### Change in volume per atom and density of states near the Fermi level of point defects in crystals that contain tellurium: calculated values

The following table covers 10 point defects in crystals that contain tellurium. The change in volume per atom and density of states near the Fermi level given there were calculated in VASP with PBE+D3(BJ).

```
crystal     crystal structure                                           defect  change in volume (%)  DOS within 0.4 eV of the Fermi level (states/eV per atom)
ZrTe2               CdI2 type  12.5% I, +1% biaxial strain in the (0001) plane                  1.32                                                      0.400
VMoTe2S2                P-6m2                                         12.5% As                  2.75                                                      0.458
MoTeSe                 Pmn2_1                                           25% As                 -4.10                                                      0.346
IrTe2               CdI2 type                                         16.7% Nb                  1.89                                                      0.460
ZrHfTe2Se2               P2/m                                           25% Sb                 -2.27                                                      0.332
Sn2TeSeS2                P3m1                       Sb-doped, cell of 24 atoms                  2.11                                                      0.256
Pt2TeSe2S                  Pm                       As-doped, cell of 24 atoms                 -0.22                                                      0.287
VWTe2S2                 P-6m2                       In-doped, cell of 24 atoms                  3.83                                                      0.279
Ti2TeSe2S               P-3m1                                          8.33% P                 -0.53                                                      0.585
TaNbTe2Se2              P-6m2                                         11.1% In                  0.96                                                      0.647
```

The largest change in volume per atom belongs to In-doped VWTe2S2 (3.83 %), and the smallest change in volume per atom to MoTeSe with 25% As (-4.10 %). In this table, the change in volume per atom and the density of states near the Fermi level do not appear to be related in any clear way. Averaged over the 6 crystals that contain selenium, the change in volume per atom is -0.67 %. For the remaining crystals it is 2.45 %.